### Computed values: density and volume per atom of crystals with the cubic Laves structure

The table below lists the density and volume per atom of 12 crystals with the cubic Laves structure, all calculated with EAM in LAMMPS.

```
crystal,density (g/cm³),volume per atom (Å³)
Au2Pb,15.8,21.09
ZrNi2,8.6,13.41
TaFe2,12.4,13.03
FeNi2,8.4,11.40
ZrW2,13.7,18.51
TiMo2,7.6,17.58
TiCo2,7.0,13.11
ZrCo2,8.3,13.88
Cu2Pt,14.6,12.24
MgAu2,12.4,18.73
TaCo2,12.7,13.02
Fe2Ni,8.5,11.05
```

Looking down the column, Au2Pb has the largest volume per atom in the table (21.09 Å³), while Fe2Ni has the smallest (11.05 Å³). Within this table, knowing the volume per atom of a crystal does not help to predict its density in any clear way. A useful relation: density = 1.6605 × (mean atomic mass in u) / (volume per atom in Å³), with the density in g/cm³. Compare TaFe2 and TiCo2: their volume per atom is nearly the same (13.03 Å³ and 13.11 Å³), but their density differs clearly (12.4 g/cm³ and 7.0 g/cm³). If we average separately, the 3 crystals that contain iron reach a mean volume per atom of 11.83 Å³, and the rest reach 15.73 Å³.